Using PET-OMAD-S+D3(BJ) in UPET, we obtained the transverse speed of sound and minimum optical phonon frequency of 12 crystals that contain indium. The table shows them.

| crystal | structure | transverse speed of sound (km/s) | min. optical phonon at Γ (cm⁻¹) |
|---|---|---|---|
| Al3InAs2N2 | C2 | 3.3 | 98 |
| AlGa3InN5 | Cm | 3.8 | 94 |
| Al3In2As5 | Imm2 | 2.5 | 44 |
| AlIn2AsP2 | P3m1 | 2.6 | 40 |
| Al2GaIn3Sb6 | Cm | 2.1 | 35 |
| YAl2In2N5 | Cm | 3.1 | 88 |
| In5As2P3 | Imm2 | 2.3 | 44 |
| GaIn2Sb3 | Imm2 | 1.9 | 37 |
| In4SbAs2P | P-42m | 2.1 | 43 |
| Ga4InSb3As2 | I-4m2 | 2.1 | 30 |
| InP | wurtzite | 2.5 | 50 |
| Al4InP5 | R3m | 3.6 | 47 |

In most cases, a higher minimum optical phonon frequency goes with a higher transverse speed of sound. An exception is In5As2P3. Its minimum optical phonon frequency of 44 cm⁻¹ is higher than the 40 cm⁻¹ of AlIn2AsP2. Its transverse speed of sound of 2.3 km/s is lower than the 2.6 km/s of AlIn2AsP2. The 3 crystals that contain nitrogen have a mean transverse speed of sound of 3.4 km/s. The others have a mean of 2.4 km/s. The transverse speed of sound is highest for AlGa3InN5, at 3.8 km/s, and lowest for GaIn2Sb3, at 1.9 km/s.